**Point defects in crystals that contain manganese, with computed gap between filled and empty levels and maximum atomic spin moment**

The table below lists the gap between filled and empty levels and maximum atomic spin moment of 7 point defects in crystals that contain manganese, as calculated with PBE in VASP. The geometries were taken from an earlier relaxation carried out with PBEsol.

| crystal | crystal structure | defect | gap between filled and empty levels (eV) | max. spin moment of an atom (μB) |
|---|---|---|---|---|
| K2MnS2 | Ibam | 25% Ba | 0.23 | 3.8 |
| Sr2MnO4 | I4/mmm | O interstitial, cell of 29 atoms | 0.43 | 2.5 |
| Mg3MnO4 | C2/m | Mg-on-Mn antisite, cell of 32 atoms | 1.56 | 4.4 |
| MnAlFe2 | Immm | Pt-doped, +0.75% biaxial strain in the (100) plane, cell of 32 atoms | 0.00 | 2.4 |
| MnMoO4 | P2/c | In-doped, cell of 24 atoms | 0.00 | 4.2 |
| MnSO4 | Cmcm | 12.5% N | 0.00 | 4.1 |
| KMnF3 | cubic perovskite | Fe-doped, cell of 40 atoms | 0.00 | 4.5 |

The largest maximum atomic spin moment in the table is found for Fe-doped KMnF3, at 4.5 μB, and the smallest maximum atomic spin moment for Pt-doped MnAlFe2, at 2.4 μB. The maximum atomic spin moment and the gap between filled and empty levels appear to vary independently of each other in this set.